Calculated Poisson's ratio and band gap for crystals that contain aluminium

Here are 16 crystals that contain aluminium with their Poisson's ratio and band gap. The values come from rev-vdW-DF2 calculations run in CP2K 2026.2.

```
crystal,structure,Poisson's ratio,band gap (eV)
GaAlN2,P-4m2,0.250,2.655
AlP,wurtzite,0.264,2.015
BaAl2Te4,I422,0.243,1.670
AlSb,zinc blende,0.254,1.243
YAl2InN4,P-42m,0.335,1.223
Al2TeSe,R3m,0.254,1.022
AlInTe2,P-6m2,0.257,0.589
AlGaIn2Te4,P3m1,0.240,0.391
Sc2AlN3,P-3m1,0.214,0.381
ScAl,CsCl type,0.279,0.000
AlRu,CsCl type,0.278,0.000
CaAl2,cubic Laves,0.192,0.000
YAl2,cubic Laves,0.203,0.000
Li2AlAg,F-43m,0.267,0.000
Al2Cu,antifluorite,0.257,0.000
BaAl2,cubic Laves,0.212,0.000
```

The highest Poisson's ratio belongs to YAl2InN4 (0.335), the lowest to CaAl2 (0.192). Within this table, knowing the band gap doesn't help much in guessing the Poisson's ratio.

Mean Poisson's ratio: 0.277 for the 3 crystals that contain indium, 0.244 for all others. AlSb and YAl2InN4 are close in band gap, 1.243 eV against 1.223 eV. In Poisson's ratio they sit well apart, 0.254 against 0.335.